## Computed values of density of states near the Fermi level and mean nearest-neighbour distance for films with (100) faces that contain boron

The table below contains 10 films with (100) faces that contain boron, together with their density of states near the Fermi level and mean nearest-neighbour distance as calculated in the unnamed plane-wave code with PBE.

<table>
<tr><th>crystal</th><th>crystal structure</th><th>film</th><th>DOS within 0.2 eV of the Fermi level (states/eV per atom)</th><th>mean nearest-neighbour distance (Å)</th></tr>
<tr><td>FeNiB2(100)</td><td>I-4m2</td><td>4.4 Å</td><td>0.60</td><td>1.920</td></tr>
<tr><td>FeCoB2(100)</td><td>Pmn2_1</td><td>9.0 Å</td><td>0.60</td><td>1.934</td></tr>
<tr><td>TiFeB2(100)</td><td>Pmn2_1</td><td>6.0 Å</td><td>0.56</td><td>1.962</td></tr>
<tr><td>Ti3MnB2C2(100)</td><td>–</td><td>9 Å, Mn at the surface</td><td>0.70</td><td>1.972</td></tr>
<tr><td>Mn2AlB2(100)</td><td>Cmmm</td><td>10.1 Å</td><td>0.51</td><td>2.008</td></tr>
<tr><td>AlBP2(100)</td><td>C2/m</td><td>17.7 Å</td><td>0.18</td><td>2.016</td></tr>
<tr><td>ZrTi3B2C2(100)</td><td>–</td><td>9 Å, Zr at the surface</td><td>0.40</td><td>2.019</td></tr>
<tr><td>HfTi3B2C2(100)</td><td>–</td><td>9 Å, Hf at the surface</td><td>0.40</td><td>2.020</td></tr>
<tr><td>Ni2B(100)</td><td>I4/mcm</td><td>9.9 Å</td><td>0.72</td><td>2.043</td></tr>
<tr><td>ScNbB2(100)</td><td>Pmn2_1</td><td>9.5 Å</td><td>0.58</td><td>2.072</td></tr>
</table>

The density of states near the Fermi level is highest for Ni2B(100), at 0.72 states/eV per atom, and lowest for AlBP2(100), at 0.18 states/eV per atom. Knowing the density of states near the Fermi level of a crystal in this table gives no clear indication of its mean nearest-neighbour distance.